## Calculated band gaps of crystals that contain tellurium

For this exercise I calculated the band gaps of 9 crystals that contain tellurium with HSE06, running the unnamed code, and collected the results in the table below. Before these calculations, I relaxed the crystal structures with a different method, r2SCAN. I did not calculate the mean atomic mass. It comes directly from the chemical formula.

| crystal | band gap (eV) | mean atomic mass (u) |
|---|---|---|
| Ga2Te5 (I4/m) | 1.63 | 111.06 |
| In2SnTe (I-42d) | 0.25 | 118.99 |
| HgTe (P6_422) | 0.00 | 164.09 |
| Hg2TeS (R3m) | 0.00 | 140.21 |
| BaNa2SiTe4 (I-42m) | 1.79 | 90.22 |
| LiGa2CuTe4 (I-42m) | 1.01 | 90.04 |
| MgTe (NiAs type) | 1.51 | 75.95 |
| Sc2GeTe3Se (Imm2) | 0.76 | 89.19 |
| MgGe2TeO6 (Fm-3m) | 3.40 | 39.32 |

As a rule, where the band gap is larger, the mean atomic mass is lower. Among the exceptions I count Ga2Te5 and Sc2GeTe3Se. Here the crystal with the larger band gap, Ga2Te5 (1.63 eV against 0.76 eV), has the higher mean atomic mass (111.06 u against 89.19 u).